### Data: effective hole mass, band gap and density of crystals that contain germanium

The table lists effective hole mass, band gap and density for 7 crystals that contain germanium, calculated with PBE+D3(BJ) in SIESTA.

```
crystal,structure,hole mass (mₑ),band gap (eV),density (g/cm³)
Mg2GeH2O5,Imm2,5.7,3.466,2.69
LiAgGeS3,P2_1,1.7,1.586,3.73
MgGeO2,P2_1/m,1.1,2.023,3.91
Mg2SiGeO6,R3,2.3,4.221,4.29
MgGeN2,R-3m,0.7,2.119,5.35
ZnGeN2,Pna2_1,0.5,1.855,5.95
ZnGeN2,R-3m,0.6,0.691,7.10
```

The table shows a tendency toward a lower density in crystals with a larger effective hole mass. Against the tendency: effective hole mass 2.3 mₑ for Mg2SiGeO6 and 1.7 mₑ for LiAgGeS3, density 4.29 g/cm³ and 3.73 g/cm³. The density of Mg2SiGeO6 is thus higher despite its larger effective hole mass. Of the crystals listed, Mg2GeH2O5 has the largest effective hole mass and ZnGeN2 (Pna2_1) the smallest.